Nickel vacancies: maximum atomic spin moment, maximum shift of a host atom and outward shift of the neighbours

We calculate the maximum atomic spin moment, maximum shift of a host atom and outward shift of the neighbours of 19 nickel vacancies with PBEsol in the unnamed plane-wave code, and the following table reports the results.

```
crystal     crystal structure                                                                               defect  max. spin moment of an atom (μB)  max. shift of a host atom (Å)  mean outward shift of neighbours (Å)
NiSb2O4              P4_2/mbc                                                         Ni vacancy, cell of 27 atoms                             1.445                          0.564                                   0.2
NiWO4                    P2/c                                                         Ni vacancy, cell of 23 atoms                             1.175                          0.150                                   0.1
Al2NiO4                spinel                                                         Ni vacancy, cell of 27 atoms                             1.722                          0.076                                   0.1
LaNi5                  P6/mmm                                           Ni vacancy (6-fold site), cell of 35 atoms                             0.316                          0.202                                   0.0
Fe2CoNi4Pd               Pmmm                                           Ni vacancy (site 1 of 3), cell of 31 atoms                             2.881                          0.047                                   0.0
Ni2Pt                    Immm                                                         Ni vacancy, cell of 26 atoms                             0.799                          0.071                                   0.0
Mn2Ni5Pt               P4/mmm                           Ni vacancy (next to 4 Mn, 6 Ni and 2 Pt), cell of 31 atoms                             3.170                          0.057                                   0.0
NiCu                     R-3m                                                         Ni vacancy, cell of 31 atoms                             0.230                          0.038                                   0.0
AlNi7                   Fm-3m                                         Ni vacancy (next to 12 Ni), cell of 31 atoms                             0.598                          0.020                                   0.0
MnFeNiPt                 P4mm                                                         Ni vacancy, cell of 31 atoms                             3.431                          0.103                                   0.0
FeNi4Pd2Pt               Pmm2  Ni vacancy (site 4 of 4), −0.5% biaxial strain in the (010) plane, cell of 31 atoms                             2.962                          0.069                                   0.0
CoNi9Pd2               P4/mmm                                           Ni vacancy (site 2 of 4), cell of 47 atoms                             1.835                          0.103                                   0.0
FeNi                     Fmmm                                 Ni vacancy (next to 7 Fe and 5 Ni), cell of 31 atoms                             2.693                          0.079                                   0.0
Ni8Ge                  I4/mmm                                Ni vacancy (next to 1 Ge and 11 Ni), cell of 26 atoms                             0.390                          0.061                                   0.0
FeCoNi6                P4/mmm                                 Ni vacancy (next to 4 Co and 8 Ni), cell of 31 atoms                             2.801                          0.040                                   0.0
Mn3Ni2Si                Fd-3m                                                         Ni vacancy, cell of 23 atoms                             3.239                          0.109                                   0.0
Mn3AlNi4                Im-3m                                                         Ni vacancy, cell of 31 atoms                             3.374                          0.074                                  -0.1
MnNiP                   P-62m                                                         Ni vacancy, cell of 26 atoms                             2.317                          0.121                                  -0.1
HfCoNiSi2               I-4m2                                                         Ni vacancy, cell of 24 atoms                             0.000                          0.309                                  -0.3
```

The maximum shift of a host atom spans a range from 0.020 Å for the Ni vacancy in AlNi7 to 0.564 Å for the Ni vacancy in NiSb2O4. The data reveal no systematic link between the maximum atomic spin moment and the maximum shift of a host atom. A mean maximum shift of a host atom of 0.263 Å characterizes the 3 crystals that contain oxygen, compared with 0.094 Å for the others.